Computed density, elastic constant C33, elastic constant C44 and volume per atom for a set of crystals of space group P4/mmm

Each of the 11 crystals of space group P4/mmm in this table has its density, elastic constant C33, elastic constant C44 and volume per atom from a PBE calculation run in VASP.

<table>
<tr><th>crystal</th><th>density (g/cm³)</th><th>C33 (GPa)</th><th>C44 (GPa)</th><th>volume per atom (Å³)</th></tr>
<tr><td>NaCuI2</td><td>4.97</td><td>41.1</td><td>10.9</td><td>28.418</td></tr>
<tr><td>AlCd3</td><td>7.07</td><td>80.8</td><td>3.9</td><td>21.385</td></tr>
<tr><td>Yb2SO</td><td>8.87</td><td>186.4</td><td>44.7</td><td>18.455</td></tr>
<tr><td>ScH2F</td><td>1.78</td><td>261.8</td><td>14.0</td><td>15.408</td></tr>
<tr><td>ZrRuSi2</td><td>6.75</td><td>245.2</td><td>56.2</td><td>15.289</td></tr>
<tr><td>Sr2ZrPbO6</td><td>6.27</td><td>259.4</td><td>59.9</td><td>15.080</td></tr>
<tr><td>HfTiPb2O6</td><td>9.09</td><td>299.5</td><td>82.0</td><td>13.457</td></tr>
<tr><td>Li2ClF</td><td>2.15</td><td>79.7</td><td>29.4</td><td>13.201</td></tr>
<tr><td>ScInN2</td><td>6.32</td><td>275.4</td><td>125.6</td><td>12.340</td></tr>
<tr><td>HfNbN2</td><td>11.07</td><td>594.4</td><td>104.0</td><td>11.229</td></tr>
<tr><td>Mg2ZnCdO4</td><td>5.45</td><td>225.4</td><td>84.8</td><td>11.054</td></tr>
</table>

At the top stands HfNbN2, whose elastic constant C33 of 594.4 GPa is the highest in the table. At the other end lies NaCuI2, at 41.1 GPa. A higher elastic constant C33 generally goes with a higher elastic constant C44 here, although individual crystals may not follow it. The rule does not hold for every pair. ScH2F has a higher elastic constant C33 than Mg2ZnCdO4 (261.8 GPa against 225.4 GPa), yet a lower elastic constant C44 (14.0 GPa against 84.8 GPa).